On the elastic constant C12 and mean nearest-neighbour distance of crystals of space group Pm-3m

We calculated the elastic constant C12 and mean nearest-neighbour distance of 10 crystals of space group Pm-3m with CHGNet 0.3.0, using the chgnet package, and the results are given below.

\begin{tabular}{lrr}
\hline
crystal & C12 (GPa) & mean nearest-neighbour distance (Å) \\
\hline
HfRh3B & 178 & 2.23 \\
CeRh3B & 172 & 2.30 \\
LaRh3B & 125 & 2.32 \\
Mg3CuO4 & 111 & 2.12 \\
S & 98 & 2.56 \\
Se & 68 & 2.79 \\
Te & 57 & 3.19 \\
Ca3PbO & 52 & 2.65 \\
Sr3PbO & 38 & 2.83 \\
Sr3BiN & 26 & 2.84 \\
\hline
\end{tabular}

At the top of the range in mean nearest-neighbour distance stood Te with 3.19 Å, and at the bottom Mg3CuO4 with 2.12 Å. Where the mean nearest-neighbour distance was larger, the elastic constant C12 was usually lower. This did not hold for CeRh3B and Mg3CuO4. CeRh3B had a larger mean nearest-neighbour distance (2.30 Å, against 2.12 Å for Mg3CuO4), and yet its elastic constant C12 was higher: 172 GPa against 111 GPa.